Below, 14 crystals that contain selenium with their Poisson's ratio, longitudinal speed of sound and volume per atom, each value calculated at the PBEsol level in the unnamed plane-wave code.

```
crystal	Poisson's ratio	longitudinal speed of sound (km/s)	volume per atom (Å³)
Cd3Te2Se (P3m1)	0.353	3.303	32.1
Pb2TeSe (R-3m)	0.257	3.223	30.8
Hg4Se3S (Cm)	0.377	3.002	28.0
InCd2AgSe4 (I-42m)	0.372	3.567	27.7
ThSbSe (P4/nmm)	0.301	3.902	25.8
Zn2TeSe (P3m1)	0.304	4.007	25.1
AlGaIn2Se6 (P-6m2)	0.361	4.054	24.3
Al2Ag2Se3S (C2)	0.354	4.044	23.1
Na3Y3Se2S4 (P-1)	0.233	4.775	23.0
MgCuAgSiSe4 (I-4)	0.361	4.239	23.0
Mg2Zn3SeS4 (I-4m2)	0.339	5.273	21.1
AlWSe4 (C2/m)	0.251	4.044	20.7
Zn6TeSe3S2 (P2)	0.293	4.577	20.0
ScSe (NiAs type)	0.250	5.617	19.9
```

Of all entries, Cd3Te2Se has the largest volume per atom, at 32.1 Å³. ScSe has the smallest, at 19.9 Å³. Crystals with a higher longitudinal speed of sound tend to have a smaller volume per atom, though not without exceptions. Na3Y3Se2S4 goes against this: its longitudinal speed of sound is higher than that of AlWSe4 (4.775 km/s against 4.044 km/s), yet its volume per atom is larger (23.0 Å³ against 20.7 Å³). Another case of this kind concerns Cd3Te2Se and Hg4Se3S. Of the two, Cd3Te2Se has the higher longitudinal speed of sound, 3.303 km/s as opposed to 3.002 km/s, whereas its volume per atom is larger: 32.1 Å³ against 28.0 Å³ for Hg4Se3S.